We calculated the mean nearest-neighbour distance and surface energy for 14 films with (110) faces and collected the results in the table below. The method was PET-OMat-S, and the program was UPET.

| crystal | crystal structure | film | mean nearest-neighbour distance (Å) | surface energy (J/m²) |
|---|---|---|---|---|
| TiNbSi4(110) | F222 | 6.2 Å | 2.4559 | 2.3 |
| MnRh(110) | CsCl type | 12.7 Å | 2.5864 | 1.9 |
| WSiGe(110) | I4mm | 7.0 Å | 2.5912 | 1.7 |
| Al2NiAgRu(110) | I4mm | 4.2 Å | 2.4798 | 1.6 |
| ScHfCo2(110) | Heusler | 8.9 Å | 2.6007 | 1.6 |
| VAu4(110) | I4/m | 4.5 Å | 2.7374 | 1.0 |
| YBi(110) | rock salt | 11.0 Å | 3.1193 | 0.9 |
| FeSb2(110) | Pnnm | 8.6 Å | 2.5565 | 0.9 |
| FeNiP4(110) | P2/m | 10.0 Å | 2.1980 | 0.8 |
| CdO(110) | zinc blende | 5.5 Å | 2.1394 | 0.7 |
| NiPtSiGe(110) | Pmm2 | 7.1 Å | 2.3858 | 0.6 |
| MgSnAs2(110) | I-42d | 6.5 Å | 2.6124 | 0.6 |
| Pb5TeSe4(110) | C2/m | 8.2 Å | 2.8809 | 0.3 |
| MgZnTe2(110) | Pmc2_1 | 11.6 Å | 2.6716 | 0.2 |

We also compared the surface energy with the mean nearest-neighbour distance, but in this table the two showed no clear relation. The mean surface energy was 1.5 J/m² for the 3 crystals that contain silicon and 1.0 J/m² for all the others.